For this numerical experiment the effective electron mass and band gap of 8 crystals that contain oxygen were calculated with SCAN, using VASP 6.6.1, and the results are collected in the following table. The crystal structures were taken from an earlier relaxation with r2SCAN. The mean atomic mass is included for comparison. It follows from the formula and is not an outcome of the calculations.

\begin{tabular}{lrrrr}
\hline
crystal & structure & electron mass (mₑ) & band gap (eV) & mean atomic mass (u) \\
\hline
LaGeNO2 & I2\_12\_12\_1 & 0.4 & 0.360 & 51.5 \\
LaHfNO2 & I2\_12\_12\_1 & 0.6 & 2.843 & 72.7 \\
LaZrNO2 & I2\_12\_12\_1 & 0.7 & 2.660 & 55.2 \\
Zr3GeO8 & Amm2 & 0.8 & 3.248 & 39.5 \\
ZrSiO4 & Pmma & 0.9 & 4.597 & 30.6 \\
LaTiNO2 & I2\_12\_12\_1 & 1.1 & 1.625 & 46.6 \\
ScH3C3O6 & R3m & 1.2 & 4.063 & 13.8 \\
CaCO3 & Pnma & 1.3 & 5.439 & 20.0 \\
\hline
\end{tabular}

The calculated effective electron mass reaches its largest value for CaCO3, namely 1.3 mₑ, and its smallest for LaGeNO2, namely 0.4 mₑ. The mean atomic mass and the effective electron mass broadly move in opposite directions, so that crystals whose mean atomic mass is higher usually have a smaller effective electron mass.

One pair that departs from this trend is LaHfNO2 and LaGeNO2. Although the mean atomic mass of LaHfNO2 is higher (72.7 u compared with 51.5 u), its effective electron mass of 0.6 mₑ is larger than the 0.4 mₑ found for LaGeNO2. The 4 crystals that contain lanthanum have a mean effective electron mass of 0.7 mₑ, while the remaining crystals average 1.1 mₑ. The series LaTiNO2 1.1 mₑ, LaZrNO2 0.7 mₑ, LaHfNO2 0.6 mₑ differs only in one element, which moves down a group of the periodic table, and the effective electron mass drops with every step.